This section reports calculated density of states near the Fermi level and work function for 7 films with (010) faces. All values come from PBE+D3(BJ) calculations carried out in GPAW 26.7.0. The crystal structures were relaxed beforehand with PBEsol, a different method from the one used for the values here.

| crystal | crystal structure | film | DOS within 0.2 eV of the Fermi level (states/eV per atom) | work function (eV) |
|---|---|---|---|---|
| CsRb(010) | – | 13 Å, Cs at the surface | 1.06 | 2.2 |
| CsRb3Ba2(010) | – | 13 Å, Ba at the surface | 1.57 | 2.4 |
| MgIn2Sb(010) | Cm | 8.2 Å | 0.37 | 3.9 |
| AlInBi2(010) | Amm2 | 9.1 Å | 0.63 | 4.2 |
| CuAg2Sb(010) | Pmn2_1 | 10.3 Å | 0.29 | 4.4 |
| AgAu2(010) | Immm | 6.1 Å | 0.28 | 4.7 |
| Ag3O4(010) | P2_1/c | 9.2 Å | 0.60 | 6.1 |

In terms of density of states near the Fermi level, CsRb3Ba2(010) (1.57 states/eV per atom) and AgAu2(010) (0.28 states/eV per atom) mark the two ends of the range. There is a general tendency for the work function to be smaller where the density of states near the Fermi level is higher, although the pattern is not strict. One departure from the trend involves Ag3O4(010) and CuAg2Sb(010). The density of states near the Fermi level is 0.60 states/eV per atom for Ag3O4(010) and 0.29 states/eV per atom for CuAg2Sb(010), whereas the work function is 6.1 eV and 4.4 eV respectively, so the work function of Ag3O4(010) is larger despite its higher density of states near the Fermi level. Averaged over the 3 crystals that contain silver, the density of states near the Fermi level is 0.39 states/eV per atom. For the remaining crystals the average is 0.91 states/eV per atom.